For 7 crystals that contain silicon, we calculated the elastic constant C33, bulk modulus and Debye temperature with PET-OMAD-S, using UPET 0.3.1. The results are collected in the table below.

<table>
<tr><th>crystal</th><th>structure</th><th>C33 (GPa)</th><th>bulk modulus (GPa)</th><th>elastic Debye temperature (K)</th></tr>
<tr><td>SiSn7</td><td>P3m1</td><td>79.27</td><td>43.15</td><td>194.0</td></tr>
<tr><td>Si4GeCN8</td><td>R3m</td><td>449.36</td><td>211.02</td><td>917.0</td></tr>
<tr><td>SiS2</td><td>P3_221</td><td>112.30</td><td>35.22</td><td>336.8</td></tr>
<tr><td>Si7Sn</td><td>R3m</td><td>151.65</td><td>78.41</td><td>430.3</td></tr>
<tr><td>Si13Sn</td><td>R3</td><td>158.56</td><td>82.74</td><td>489.8</td></tr>
<tr><td>Si13C</td><td>R3</td><td>198.37</td><td>98.39</td><td>619.9</td></tr>
<tr><td>LaRu2Si2</td><td>I4/mmm</td><td>157.63</td><td>127.04</td><td>374.3</td></tr>
</table>

The Debye temperature and the elastic constant C33 largely go together in this set: a higher Debye temperature usually comes with a higher elastic constant C33. One exception is given by Si7Sn and LaRu2Si2: the Debye temperature is higher for Si7Sn (430.3 K) than for LaRu2Si2 (374.3 K), while the elastic constant C33 is lower for Si7Sn (151.65 GPa) than for LaRu2Si2 (157.63 GPa). Of all the entries, Si4GeCN8 reaches the highest Debye temperature (917.0 K), while SiSn7 has the lowest Debye temperature (194.0 K).